### Computed change in volume per atom, distance to the site's neighbours and substitution energy of nitrogen-doped crystals that contain carbon

Gathered in the table are 11 nitrogen-doped crystals that contain carbon, together with their change in volume per atom, distance to the site's neighbours and substitution energy as calculated with UPET using PET-OMat-S.

| crystal | crystal structure | defect | change in volume (%) | mean distance to neighbours (Å) | substitution energy (eV) |
|---|---|---|---|---|---|
| SiC | Cm | N-doped, cell of 30 atoms | 2.34 | 2.150 | -0.875 |
| Si3SnC4 | P-43m | N-doped, cell of 32 atoms | -0.81 | 1.995 | -1.096 |
| TiNb3Al2C2 | P3m1 | N-doped, cell of 32 atoms | -0.52 | 2.151 | -1.460 |
| Nb2InC | P6_3/mmc | N-doped, cell of 32 atoms | -0.19 | 2.196 | -0.655 |
| TiAl2Mo3C2 | P3m1 | N-doped, cell of 32 atoms | -0.27 | 2.100 | -0.987 |
| TaWSi2C4 | P3m1 | N-doped, cell of 32 atoms | -0.82 | 1.983 | -1.546 |
| HfTa3C4 | Pm-3m | N-doped, cell of 32 atoms | -0.08 | 2.330 | -0.887 |
| TiC | P6_3/mmc | N-doped, cell of 32 atoms | -0.58 | 2.102 | -2.576 |
| Ta3NbC3 | R3m | N-doped, cell of 28 atoms | -0.40 | 2.230 | -0.776 |
| Ti3NbC4 | R-3m | N-doped, cell of 32 atoms | -0.38 | 2.177 | -2.018 |
| Si4PbC5 | P3m1 | N-doped, cell of 30 atoms | -0.19 | 1.971 | -0.488 |

At one end of the range of substitution energies stands N-doped Si4PbC5 with -0.488 eV, at the other N-doped TiC with -2.576 eV. On the whole, the substitution energy and the change in volume per atom rise together: where the substitution energy is higher, the change in volume per atom is usually larger too. One pair that goes against it is N-doped Si3SnC4 and N-doped Ti3NbC4. Although N-doped Si3SnC4 has the higher substitution energy, -1.096 eV compared with -2.018 eV, its change in volume per atom of -0.81 % is smaller than the -0.38 % of N-doped Ti3NbC4. A similar exception appears for N-doped Si4PbC5 and N-doped SiC. Here N-doped Si4PbC5 shows the higher substitution energy (-0.488 eV versus -0.875 eV), and yet the change in volume per atom of N-doped Si4PbC5, -0.19 %, is smaller than the 2.34 % obtained for N-doped SiC. Averaged over the 4 crystals that contain titanium, the substitution energy is -1.760 eV, while the other crystals average -0.903 eV. With almost matching substitution energies of -0.875 eV and -0.887 eV, N-doped SiC and N-doped HfTa3C4 nonetheless differ distinctly in change in volume per atom (2.34 % versus -0.08 %).